### Calculated values of density of states near the Fermi level and formation energy across crystals that contain titanium

The table below lists the density of states near the Fermi level and formation energy of 13 crystals that contain titanium, calculated with PBEsol in GPAW 26.7.0. The calculations do not produce the mean atomic mass, which is determined by the formula of each crystal.

```
crystal	structure	DOS within 0.2 eV of the Fermi level (states/eV per atom)	mean atomic mass (u)	formation energy (eV/atom)
LaTiO3	R-3c	0.45	47	-3.297
ZrTi3N4	I4/mmm	0.41	36	-1.866
CaTi2PbS6	P4/mmm	0.29	54	-1.128
Li2TiPbSe4	Pmm2	0.24	73	-0.921
CsLaTi2Te6	P-6m2	0.52	113	-0.847
TiWAsP	Imm2	0.26	84	-0.708
TiAl3NiPt	Amm2	0.51	64	-0.649
TiTaC	P3m1	0.97	80	-0.635
Ti2SiSn	Pmmm	0.66	61	-0.375
TiAgSi2	P4/nmm	0.45	53	-0.326
Ti2AgPd	Pmm2	1.18	78	-0.248
TiCo6Mo	P-6m2	0.92	62	-0.207
Ti2CuAg	P4mm	0.58	67	-0.104
```

The formation energy ranges from −3.297 eV/atom for LaTiO3 to −0.104 eV/atom for Ti2CuAg. On the whole, the density of states near the Fermi level tends to rise with the formation energy. The tendency does not hold for TiWAsP and LaTiO3. The formation energy is −0.708 eV/atom for TiWAsP and −3.297 eV/atom for LaTiO3, while the density of states near the Fermi level is 0.26 states/eV per atom and 0.45 states/eV per atom respectively, so the density of states near the Fermi level of TiWAsP is lower. The 3 crystals that contain silver have a mean formation energy of −0.226 eV/atom, compared with −1.063 eV/atom for the rest.

These results say nothing about whether every crystal listed can actually be made. Some are known only as calculated structures.